The table below lists the change in volume per atom and substitution energy of 11 point defects in crystals that contain silicon, all calculated with r2SCAN in the unnamed code.

```
crystal     crystal structure                                                               defect  change in volume (%)  substitution energy (eV)
SiSn                       Cm                                           As-doped, cell of 32 atoms                 -1.30                    -0.003
W2MoSi4Ge2               Fmm2                                            V-doped, cell of 27 atoms                 -0.58                    -0.338
CoNiPt2Si4                 Pm                                           Fe-doped, cell of 32 atoms                 -0.24                     0.457
ZnCu2SiTe4              I-42m                                            V-doped, cell of 32 atoms                  0.56                    -0.355
TaW3Si8                I4/mmm                                           Ga-doped, cell of 24 atoms                  0.79                     0.636
VSi2                   P6_422                                           As-doped, cell of 27 atoms                  0.82                     0.637
Ca3SiO5                   R3m                                            N-doped, cell of 27 atoms                  0.84                     5.774
Ca5Si3                 I4/mcm                                           Al-doped, cell of 32 atoms                  1.29                     1.011
ThTc2Si2               I4/mmm  Sn-doped, +1.6% biaxial strain in the (001) plane, cell of 25 atoms                  2.12                     1.747
Ni4Si3Ge                   R3                                           Sb-doped, cell of 32 atoms                  2.64                     1.655
Mg2SiO4                spinel                                           Sb-doped, cell of 56 atoms                  3.63                     8.411
```

The change in volume per atom ranges from -1.30 % for As-doped SiSn up to 3.63 % for Sb-doped Mg2SiO4. The change in volume per atom and the substitution energy tend to rise together: a larger change in volume per atom mostly goes with a higher substitution energy.

One case running against this is V-doped ZnCu2SiTe4, whose change in volume per atom (0.56 %) exceeds that of As-doped SiSn (-1.30 %) while its substitution energy (-0.355 eV) is lower than that of As-doped SiSn (-0.003 eV). A further exception is Sb-doped Ni4Si3Ge, which has a larger change in volume per atom than N-doped Ca3SiO5 (2.64 % compared with 0.84 %) but a lower substitution energy (1.655 eV compared with 5.774 eV). All defects considered here are neutral. Their energies are given for atoms exchanged with the pure elements.